Results for films with (100) faces that contain phosphorus: surface energy, band gap, ionisation energy and electron affinity

Each of the 10 films with (100) faces that contain phosphorus below was calculated with PBEsol in Quantum ESPRESSO, and the table gives the resulting surface energy, band gap, ionisation energy and electron affinity.

```json
[
  {"crystal": "In5As2P3(100)", "crystal structure": "I-4m2", "film": "8.4 Å", "surface energy (J/m²)": 0.616, "band gap (eV)": 1.034, "ionisation energy (eV)": 5.1, "electron affinity (eV)": 4.030},
  {"crystal": "AlGa2AsP2(100)", "crystal structure": "I-4m2", "film": "5.9 Å", "surface energy (J/m²)": 0.902, "band gap (eV)": 0.199, "ionisation energy (eV)": 5.3, "electron affinity (eV)": 5.091},
  {"crystal": "Al5As4P(100)", "crystal structure": "I-4", "film": "17.8 Å", "surface energy (J/m²)": 1.388, "band gap (eV)": 0.381, "ionisation energy (eV)": 4.8, "electron affinity (eV)": 4.457},
  {"crystal": "Al2In3P5(100)", "crystal structure": "I-4m2", "film": "8.1 Å", "surface energy (J/m²)": 0.781, "band gap (eV)": 1.144, "ionisation energy (eV)": 5.3, "electron affinity (eV)": 4.177},
  {"crystal": "AlGa2As2P(100)", "crystal structure": "I-4m2", "film": "7.9 Å", "surface energy (J/m²)": 0.772, "band gap (eV)": 1.000, "ionisation energy (eV)": 5.2, "electron affinity (eV)": 4.200},
  {"crystal": "Ga2AsP(100)", "crystal structure": "P-4m2", "film": "17.7 Å", "surface energy (J/m²)": 0.776, "band gap (eV)": 0.805, "ionisation energy (eV)": 5.0, "electron affinity (eV)": 4.221},
  {"crystal": "Ga5As2P3(100)", "crystal structure": "C2", "film": "13.1 Å", "surface energy (J/m²)": 1.140, "band gap (eV)": 0.918, "ionisation energy (eV)": 4.9, "electron affinity (eV)": 4.027},
  {"crystal": "AlGa2P3(100)", "crystal structure": "I-4m2", "film": "7.7 Å", "surface energy (J/m²)": 0.914, "band gap (eV)": 1.172, "ionisation energy (eV)": 5.5, "electron affinity (eV)": 4.333},
  {"crystal": "GaAlP2(100)", "crystal structure": "Pmn2_1", "film": "3.8 Å", "surface energy (J/m²)": 0.733, "band gap (eV)": 2.041, "ionisation energy (eV)": 5.9, "electron affinity (eV)": 3.873},
  {"crystal": "Ba2Sr2P2O(100)", "crystal structure": "I4/mmm", "film": "4.8 Å", "surface energy (J/m²)": 0.566, "band gap (eV)": 0.750, "ionisation energy (eV)": 2.3, "electron affinity (eV)": 1.577}
]
```

As a tendency, the crystals with the larger band gaps are also those with the higher ionisation energies, with some exceptions. This does not hold for Ga5As2P3(100) against AlGa2AsP2(100). With 0.918 eV its band gap is larger than the 0.199 eV of AlGa2AsP2(100), but its ionisation energy is lower: 4.9 eV compared with 5.3 eV.